**Calculated band gaps, crystals that contain phosphorus**

This table holds band gaps of 7 crystals that contain phosphorus. None of it is measured. I calculated everything with PBE+D3(BJ) in Quantum ESPRESSO. All structures had been relaxed with PBEsol first. Unlike the other columns, the mean atomic mass needs no calculation. The formula gives it.

```
crystal          band gap (eV)  mean atomic mass (u)
B4PN3 (Pmm2)              0.31                 14.53
Al2GaP2N (P3m1)           0.00                 33.27
Ga2PN (P-4m2)             0.00                 46.11
AlGa5As2P4 (Cm)           1.36                 54.11
GaInP2 (P3m1)             0.68                 61.62
Al4Sb3P (P-4m2)           0.81                 63.02
ZnHgPI (Pmm2)             1.24                105.96
```

Where the mean atomic mass is higher, the band gap is mostly larger as well. Al4Sb3P and AlGa5As2P4 go against this. Al4Sb3P has the higher mean atomic mass (63.02 u against 54.11 u), yet its band gap is smaller: 0.81 eV against 1.36 eV. The 3 crystals that contain nitrogen have a mean band gap of 0.10 eV. The others average 1.02 eV.